The table below lists 10 crystals that contain germanium with their density, formation energy and mean nearest-neighbour distance. All of these values come from PET-OMAD-S calculations run in UPET.

```
crystal        structure  density (g/cm³)  formation energy (eV/atom)  mean nearest-neighbour distance (Å)
SiGe6C5               Cm            5.426                      0.6590                                 1.91
Si6Ge2PbC5           R3m            4.902                      0.3731                                 2.03
Si10GeC               Cm            2.745                      0.1222                                 2.20
NaGe3         Cu3Au type            5.334                      0.0900                                 2.98
GeS2              rutile            3.861                     -0.0865                                 2.33
Mg4Si3GeSe12          R3            4.686                     -0.5499                                 2.45
ZrTi3Si2Ge2         Pmm2            5.732                     -0.5709                                 2.63
Rh2SiGe           Pmc2_1            9.006                     -0.7305                                 2.42
ScGe                Cmcm            5.264                     -0.9137                                 2.66
Sc2GeTeSeS2         Imm2            4.521                     -1.1814                                 2.58
```

- If you scan the formation energy column, the top value belongs to SiGe6C5 with 0.6590 eV/atom and the bottom value to Sc2GeTeSeS2 with -1.1814 eV/atom.
- As a rough pattern, crystals with a larger mean nearest-neighbour distance tend to have a lower formation energy, though not every pair follows it.
- One pair that breaks the pattern is NaGe3 and Rh2SiGe. The mean nearest-neighbour distance of NaGe3 is 2.98 Å and that of Rh2SiGe is 2.42 Å, yet the formation energy of NaGe3, 0.0900 eV/atom, is higher than the -0.7305 eV/atom of Rh2SiGe.
- If we split the table, the 3 crystals that contain carbon average 0.3848 eV/atom in formation energy, and the others average -0.5633 eV/atom.